Calculations with PBEsol in VASP 6.6.1 gave the mean nearest-neighbour distance and effective hole mass of the 13 crystals that contain magnesium shown below.

```
crystal       structure  mean nearest-neighbour distance (Å)  hole mass (mₑ)
Mg2CdHg3Te6          C2                               2.8011            0.11
MgCd2HgTe4           Pm                               2.7998            0.16
Mg2Cd4Te5Se          Cm                               2.7313            0.27
MgZnTe2              Cm                               2.6729            0.31
MgZn4S5             I-4                               2.3345            0.41
MgCu2SiSe2S2       Fmm2                               2.2582            0.47
MgZnSn2Se4           Pm                               2.5736            0.48
Mg7ZnTeSeS6          Cm                               2.4467            0.53
Cs2Mg2I3Cl3          Pm                               2.8540            0.74
Mg2CdO3            Immm                               2.1150            1.18
Mg4Ta2O9            P-3                               1.9401            1.30
Mg2SiO4           P-3m1                               1.7742            3.23
Mg3AlInO6           R3m                               1.9469            3.48
```

A larger effective hole mass generally goes with a smaller mean nearest-neighbour distance. Compare Cs2Mg2I3Cl3 and MgZnTe2. The effective hole mass is larger for Cs2Mg2I3Cl3 (0.74 mₑ) than for MgZnTe2 (0.31 mₑ), while the mean nearest-neighbour distance is larger for Cs2Mg2I3Cl3 (2.8540 Å) than for MgZnTe2 (2.6729 Å). Mg3AlInO6 shows the largest effective hole mass of the set, 3.48 mₑ, and Mg2CdHg3Te6 the smallest, 0.11 mₑ.